### Calculated values: maximum gap near the Fermi level and maximum atomic spin moment of point defects in crystals that contain zinc

For 15 point defects in crystals that contain zinc, the maximum gap near the Fermi level and maximum atomic spin moment were computed with WC using SIESTA, and the results are given in the table. The crystal structures were relaxed beforehand with r2SCAN.

```
crystal     crystal structure                                      defect  max. gap near the Fermi level (eV)  max. spin moment of an atom (μB)
K2MgZnF6                Fm-3m                                    14.3% Tl                                 3.1                             0.373
Mg6ZnCdO8                P2/m  Mg vacancy (site 4 of 4), cell of 31 atoms                                 2.6                             0.245
Zn2Si2GeO8               C2/m                Si vacancy, cell of 25 atoms                                 2.4                             0.798
ZnGa2O4                spinel                Zn vacancy, cell of 27 atoms                                 2.3                             0.475
Mg4ZnO5                  C2/m                  Ag-doped, cell of 30 atoms                                 1.8                             0.387
InGaZnO4                  R3m                  Li-doped, cell of 49 atoms                                 1.4                             0.243
Mg2ZnSe2S               I-4m2                                      20% As                                 1.4                             0.545
ZnO                 rock salt                Zn vacancy, cell of 31 atoms                                 1.1                             0.135
ZnCu2SiS4              Pmn2_1                  Sb-doped, cell of 32 atoms                                 1.1                             0.173
Mg2ZnHgO4                Amm2                Zn vacancy, cell of 31 atoms                                 1.1                             0.341
ZnTe              zinc blende                  Re-doped, cell of 32 atoms                                 0.8                             0.741
Zn4GeSnO8               F-43m         Sn-on-Zn antisite, cell of 28 atoms                                 0.5                             0.000
MgZn2CdO4                  Pm                                     6.25% N                                 0.4                             0.574
ZnIn4CdO8               F-43m                                     12.5% N                                 0.3                             0.581
ZnSnP2                  I-42d                   V-doped, cell of 32 atoms                                 0.2                             1.209
```

Knowing the maximum atomic spin moment of a crystal in this table gives little indication of its maximum gap near the Fermi level.